The table below lists the density of states near the Fermi level and net spin moment per atom of 9 films that contain oxygen. All values were calculated with LDA in SIESTA. For the geometry, structures that had previously been relaxed with PBE were used.

| crystal | crystal structure | film | DOS within 0.2 eV of the Fermi level (states/eV per atom) | net moment per atom (μB) |
|---|---|---|---|---|
| Fe2NiNO(110) | I4mm | 5.9 Å | 0.99 | 1.284 |
| Fe2O3(0001) | R-3c | 8.9 Å | 1.11 | 1.079 |
| VO2(100) | P4_2/mnm | 4.6 Å | 0.44 | 0.333 |
| TaVO4(100) | Cmmm | 6.6 Å | 0.33 | 0.272 |
| TiTaO4(010) | Cmmm | 3.4 Å | 0.39 | 0.167 |
| TiVO4(100) | I-4m2 | 5.7 Å | 0.37 | 0.130 |
| Ru3W3S2O10(100) | – | 10 Å, S at the surface | 0.45 | 0.112 |
| Ru3W3Se2O10(100) | – | 10 Å, Se at the surface | 0.57 | 0.097 |
| MoO2(100) | P4_2/mnm | 9.3 Å | 0.71 | 0.062 |

The net spin moment per atom and the density of states near the Fermi level did not appear to be related in any clear way. The highest density of states near the Fermi level in the table was found for Fe2O3(0001), at 1.11 states/eV per atom, while the lowest density of states near the Fermi level was that of TaVO4(100), at 0.33 states/eV per atom. Averaged over the 3 crystals that contain vanadium, the density of states near the Fermi level was 0.38 states/eV per atom. For the other crystals it was 0.70 states/eV per atom.